### Crystals that contain hafnium, calculated volume per atom and density

For 10 crystals that contain hafnium, SevenNet 0.13.0 calculations at the SevenNet-l3i5 level give the volume per atom and density shown below. Mean atomic masses are fixed by the formulas and need no calculation.

<table>
<tr><th>crystal</th><th>mean atomic mass (u)</th><th>volume per atom (Å³)</th><th>density (g/cm³)</th></tr>
<tr><td>HfWC2 (R-3m)</td><td>96.6</td><td>11.39</td><td>14.08</td></tr>
<tr><td>HfN (zinc blende)</td><td>96.2</td><td>14.79</td><td>10.81</td></tr>
<tr><td>HfVN2 (Pmmn)</td><td>64.4</td><td>10.37</td><td>10.30</td></tr>
<tr><td>Hf3GeO8 (Pmm2)</td><td>61.3</td><td>11.18</td><td>9.11</td></tr>
<tr><td>Hf2InAgO6 (P4/mmm)</td><td>67.6</td><td>13.60</td><td>8.25</td></tr>
<tr><td>HfNbO4 (P-4m2)</td><td>55.9</td><td>11.30</td><td>8.22</td></tr>
<tr><td>Hf4SiGeSn2O16 (P-4m2)</td><td>54.5</td><td>12.38</td><td>7.31</td></tr>
<tr><td>Sr2HfTiO6 (P4mm)</td><td>49.8</td><td>13.38</td><td>6.17</td></tr>
<tr><td>ZrHfGe2O6 (P4/mmm)</td><td>51.1</td><td>13.96</td><td>6.08</td></tr>
<tr><td>HfV3O8 (Pmmm)</td><td>38.3</td><td>10.92</td><td>5.82</td></tr>
</table>

The volume per atom does not follow the mean atomic mass in any clear way. For HfWC2 and HfN, mean atomic mass is nearly equal (96.6 u against 96.2 u), while volume per atom differs clearly (11.39 Å³ against 14.79 Å³). Calculations of this kind leave open whether all these crystals can be made. Some of them exist only on paper.